**Surface energy and mean nearest-neighbour distance computed for films with (11-20) faces**

I calculated the surface energy and mean nearest-neighbour distance of 14 films with (11-20) faces with MACE-MPA-0, using MACE 0.3.16, and the values are collected in the table below.

```
crystal            crystal structure    film  surface energy (J/m²)  mean nearest-neighbour distance (Å)
In2SbAs(11-20)                  R-3m   8.3 Å                    0.3                               2.8123
K4ZnP2(11-20)                   R-3m   5.7 Å                    0.2                               2.7464
SrMgTeSe(11-20)                  R3m   4.3 Å                    0.4                               2.7256
AlIn2Sb2As(11-20)               P3m1   4.4 Å                    0.4                               2.6294
Mg2PCl(11-20)                  P-6m2   9.0 Å                    0.3                               2.5837
GaAlAs2(11-20)                   R3m   6.1 Å                    0.6                               2.4479
Ni2SbAs(11-20)                 P-6m2   7.5 Å                    0.9                               2.4262
Nb2PC(11-20)                P6_3/mmc   8.2 Å                    2.1                               2.2490
NaCoO2(11-20)                   R-3m   8.8 Å                    1.0                               1.9969
Al2PN(11-20)                     R3m  10.3 Å                    0.5                               1.9946
Zn2CdO3(11-20)                  P3m1   8.4 Å                    0.7                               1.9871
WSiC2(11-20)                  P6_3mc   7.8 Å                    2.2                               1.8976
WSiN2(11-20)                    P3m1   8.7 Å                    1.8                               1.8266
LiBC(11-20)                 P6_3/mmc   6.9 Å                    2.7                               1.7433
```

Of all the crystals here, In2SbAs(11-20) has the largest mean nearest-neighbour distance, 2.8123 Å, and LiBC(11-20) the smallest mean nearest-neighbour distance, 1.7433 Å. Where the surface energy is higher, the mean nearest-neighbour distance is mostly smaller. I'd point out Ni2SbAs(11-20) and Al2PN(11-20) as a counterexample. Ni2SbAs(11-20) has a surface energy of 0.9 J/m² and Al2PN(11-20) one of 0.5 J/m², while their mean nearest-neighbour distances are 2.4262 Å and 1.9946 Å, so the mean nearest-neighbour distance of Ni2SbAs(11-20) is larger.